**Films that contain gallium: surface energy and mean nearest-neighbour distance**

The surface energy and mean nearest-neighbour distance given here for 10 films that contain gallium were obtained by calculation, using PET-OMAD-S as implemented in UPET.

| crystal | crystal structure | film | surface energy (J/m²) | mean nearest-neighbour distance (Å) |
|---|---|---|---|---|
| GaAl3As4(11-20) | P-3m1 | 3.7 Å | 0.27 | 2.589 |
| GaIn2As3(11-20) | P3m1 | 4.3 Å | 0.46 | 2.510 |
| Ga3SbAs2(010) | Imm2 | 6.2 Å | 0.65 | 2.488 |
| Ga3As2P(100) | I-4m2 | 6.0 Å | 0.74 | 2.393 |
| Ga2Se3(010) | Cc | 17.5 Å | 0.36 | 2.373 |
| Al2GaAsP2(010) | Imm2 | 17.6 Å | 1.02 | 2.367 |
| GaAlP2(11-20) | R3m | 3.9 Å | 0.79 | 2.287 |
| Ga4C3(11-20) | R-3m | 6.7 Å | 1.36 | 1.961 |
| GaInO3(100) | C2/m | 19.1 Å | 0.48 | 1.907 |
| Ga2InN3(100) | Cmc2_1 | 5.0 Å | 1.75 | 1.904 |

The largest mean nearest-neighbour distance in the table belongs to GaAl3As4(11-20), at 2.589 Å. The smallest belongs to Ga2InN3(100), at 1.904 Å. In most cases, a crystal whose mean nearest-neighbour distance is larger has a surface energy that is lower, although there are exceptions. Compare Al2GaAsP2(010) with GaInO3(100). Although Al2GaAsP2(010) has the larger mean nearest-neighbour distance (2.367 Å, against 1.907 Å for GaInO3(100)), its surface energy of 1.02 J/m² is higher than the 0.48 J/m² of GaInO3(100). A further exception is Ga3SbAs2(010) compared with Ga2Se3(010): Ga3SbAs2(010) has the larger mean nearest-neighbour distance (2.488 Å against 2.373 Å), yet its surface energy of 0.65 J/m² is higher than the 0.36 J/m² found for Ga2Se3(010). Although Ga2Se3(010) and Al2GaAsP2(010) are almost equal in mean nearest-neighbour distance (2.373 Å against 2.367 Å), the surface energy of Ga2Se3(010) is 0.36 J/m² and that of Al2GaAsP2(010) is 1.02 J/m².